**Results for films that contain bismuth: ionisation energy, band gap and electron affinity**

Each row gives ionisation energy, band gap and electron affinity for one of 6 films that contain bismuth. The values come from rSCAN calculations in VASP. All structures had first been relaxed using PBEsol.

```
crystal	crystal structure	film	ionisation energy (eV)	band gap (eV)	electron affinity (eV)
AgBi2S3Br(010)	P2_1/m	10.0 Å	5.496	1.4	4.143
BiSb(11-20)	R3m	6.7 Å	4.644	0.3	4.357
BiSbSe3(010)	Cc	7.5 Å	5.361	1.3	4.108
Bi2O3(010)	P2_1/c	16.2 Å	5.278	2.4	2.840
TlBiS2(11-20)	R-3m	4.1 Å	5.212	2.2	3.061
Ga5In3Bi2N10(11-20)	–	8 Å, Bi at the surface	4.914	1.8	3.163
```

Bi2O3(010) has the largest band gap in the table, at 2.4 eV. BiSb(11-20) has the smallest, at 0.3 eV. Crystals with a larger electron affinity mostly have a smaller band gap. The tendency does not hold for AgBi2S3Br(010) and BiSbSe3(010). Here AgBi2S3Br(010) has the larger electron affinity, 4.143 eV against 4.108 eV, but a larger band gap, 1.4 eV against 1.3 eV.